### Calculated Young's modulus, bulk modulus and mean nearest-neighbour distance of crystals that contain magnesium

The following Young's modulus, bulk modulus and mean nearest-neighbour distance of 15 crystals that contain magnesium come from calculations I ran in UPET with PET-OMAD-S. The mean atomic mass is not a calculated result but follows directly from the formula.

| crystal | structure | Young's modulus (GPa) | bulk modulus (GPa) | mean nearest-neighbour distance (Å) | mean atomic mass (u) |
|---|---|---|---|---|---|
| Li5Mg3 | Cmmm | 30 | 21.81 | 2.93 | 13.5 |
| MgTl | CsCl type | 29 | 38.25 | 3.13 | 114.3 |
| Mg2ZnCdTe4 | Cm | 37 | 38.36 | 2.71 | 92.1 |
| BaMg2BiAs | C2/m | 65 | 38.66 | 2.89 | 94.0 |
| Mg2ZnCdHg2Te6 | Pmn2_1 | 34 | 39.16 | 2.75 | 116.1 |
| BaCaMg4As4 | P2/m | 79 | 47.82 | 2.75 | 57.4 |
| MgZnSi2Sb2As2 | C2 | 65 | 55.83 | 2.48 | 67.4 |
| Mg6Te3Se2S | P-62m | 66 | 56.47 | 2.76 | 59.9 |
| MgPtPb | Imma | 87 | 74.18 | 2.76 | 142.2 |
| MgPdBi | half-Heusler | 66 | 75.14 | 2.78 | 113.2 |
| Mg3ZnO4 | Cm | 111 | 122.54 | 1.97 | 25.3 |
| Mg2Be4PN3 | Cm | 204 | 129.88 | 1.86 | 15.8 |
| Mg2GeSnN4 | Pc | 178 | 136.70 | 1.97 | 37.0 |
| MgAl4SnN6 | Cm | 235 | 168.35 | 1.91 | 27.9 |
| MgHfAl4N6 | Cm | 222 | 172.50 | 1.91 | 32.9 |

Crystals with a higher Young's modulus mostly have a higher bulk modulus as well. BaCaMg4As4 goes against this. Its Young's modulus is higher than that of Mg6Te3Se2S (79 GPa against 66 GPa), yet its bulk modulus is lower (47.82 GPa against 56.47 GPa). I find the largest value of Young's modulus for MgAl4SnN6, 235 GPa, and the smallest for MgTl, 29 GPa.